# Elastic constant C33, density and volume per atom computed for crystals that contain oxygen

Using the unnamed code at the r2SCAN+D3(BJ) level, we obtain the elastic constant C33, density and volume per atom for 9 crystals that contain oxygen. The table below summarizes them. The column of mean atomic masses follows from the formulas and owes nothing to the calculations.

```
crystal            C33 (GPa)  mean atomic mass (u)  density (g/cm³)  volume per atom (Å³)
Mg2HfSiO6 (R3)         247.5                 35.12             5.93                   9.8
Sr3LiNbO6 (R-3c)       188.3                 41.70             4.98                  13.9
ScGaIn2O6 (R3)         262.5                 44.03             6.32                  11.6
GaInCu2O4 (P-3m1)      439.5                 46.95             6.42                  12.1
TeCO (R3m)              31.3                 51.87             3.14                  27.5
YTlO3 (R32)            165.6                 68.26             7.83                  14.5
YBiS2O (P4/nmm)         93.0                 75.60             5.92                  21.2
YIO (P4/nmm)            29.9                 77.27             5.42                  23.7
LaIO (P4/nmm)           23.8                 93.94             5.91                  26.4
```

For the elastic constant C33, GaInCu2O4 marks the upper end of the table at 439.5 GPa, and LaIO marks the lower end at 23.8 GPa. On the whole, the volume per atom falls as the elastic constant C33 rises, although the trend admits exceptions. GaInCu2O4 and Mg2HfSiO6 depart from the trend. With an elastic constant C33 of 439.5 GPa, GaInCu2O4 exceeds Mg2HfSiO6 (247.5 GPa), yet the volume per atom of GaInCu2O4, 12.1 Å³, is larger than that of Mg2HfSiO6, 9.8 Å³.